I ran PET-OMat-S calculations in UPET for 15 crystals that contain vanadium, and the table gives their mean nearest-neighbour distances. The mean atomic mass in the table is not a result of the calculations. It follows from the formula of each crystal.

| crystal | mean nearest-neighbour distance (Å) | mean atomic mass (u) |
|---|---|---|
| V2O5 (R-3m) | 1.692 | 26 |
| Y2VPO8 (I-4m2) | 1.760 | 32 |
| ZrHfTiVO8 (Cmm2) | 1.962 | 41 |
| TiV2WO8 (P2/m) | 1.967 | 38 |
| Ba2VNiO6 (P4/mmm) | 2.112 | 48 |
| ZrVCN (P4/mmm) | 2.165 | 42 |
| VCuCl2F (P2/m) | 2.277 | 41 |
| Li2VBiS6 (R-3) | 2.389 | 47 |
| V2NiIrSi2 (R3m) | 2.398 | 68 |
| V3Ga (Pm-3n) | 2.464 | 56 |
| TaVP2 (P4/mmm) | 2.494 | 73 |
| V8Cr (I4/mmm) | 2.553 | 51 |
| NaVS2 (R3m) | 2.555 | 35 |
| VMo2 (I4/mmm) | 2.682 | 81 |
| VPdPt (Pmmn) | 2.689 | 117 |

In this set, VPdPt has the largest mean nearest-neighbour distance and V2O5 the smallest mean nearest-neighbour distance, with values of 2.689 Å and 1.692 Å. Where the mean nearest-neighbour distance is larger, the mean atomic mass is mostly higher too. Against this trend, NaVS2 has a mean atomic mass of 35 u, which is lower than the 48 u of Ba2VNiO6, although its mean nearest-neighbour distance of 2.555 Å is larger than the 2.112 Å of Ba2VNiO6.